**Band gaps across crystals of four elements, as calculated**

For 13 crystals of four elements, the band gaps were calculated with PBEsol+D3(BJ) in SIESTA, and the table gathers the results. The atomic positions and cell shapes were taken from PBEsol relaxations done beforehand. Unlike the other columns, the mean atomic mass comes straight from the formula rather than from the calculations.

```
crystal	structure	mean atomic mass (u)	band gap (eV)
Ga3AsPN	Imm2	54.8	0.0
Ga2InSb2P	I-4m2	88.1	0.0
Zn3HgTe2S2	P3m1	89.5	0.0
Al2Ga2P3N	R3m	37.5	0.0
ZnCd4Hg3Te8	C2	133.6	0.3
ZnAg2SnS4	I-42m	66.0	0.3
AlGa2In3As6	P1	80.0	0.3
ZnCd2HgTe4	I-4	125.1	0.5
AlGaInAs3	P1	72.7	0.7
KSr2AsI2	P-6m2	90.5	1.2
Zn4SiSnO8	I-4	38.3	1.9
K2LaCuCl6	Fm-3m	49.3	2.4
BaLaBiCl8	C2	69.9	3.0
```

A mean band gap of 0.0 eV for the 3 crystals that contain phosphorus stands against 1.1 eV for all the others. Knowing the mean atomic mass of a crystal here says little about its band gap. The band gaps from PBEsol+D3(BJ) are usually smaller than the measured ones.